### Results for films with (11-20) faces that contain nitrogen: work function and density of states near the Fermi level

Below are work function and density of states near the Fermi level for 6 films with (11-20) faces that contain nitrogen, as obtained from calculations with PBE in SIESTA 5.4.2. Relaxation of the structures had been done separately with PBEsol.

| crystal | crystal structure | film | work function (eV) | DOS within 0.2 eV of the Fermi level (states/eV per atom) |
|---|---|---|---|---|
| TaMoCN(11-20) | P-6m2 | 9.0 Å | 3.2 | 0.513 |
| NbN(11-20) | NiAs type | 4.4 Å | 3.6 | 0.767 |
| HfTiCN(11-20) | R3m | 6.3 Å | 3.0 | 0.418 |
| TaWN2(11-20) | P-6m2 | 8.7 Å | 4.1 | 0.341 |
| TaN(11-20) | WC type | 7.3 Å | 4.1 | 0.519 |
| TiMoN2(11-20) | P-6m2 | 8.5 Å | 3.6 | 0.511 |

TaMoCN(11-20) and TaN(11-20) are nearly matched in density of states near the Fermi level, at 0.513 states/eV per atom and 0.519 states/eV per atom. Their work function values, 3.2 eV and 4.1 eV, are not. Sorting the entries by density of states near the Fermi level does not produce any clear trend in work function. The mean work function is 3.8 eV among the 3 crystals that contain tantalum and 3.4 eV among the rest.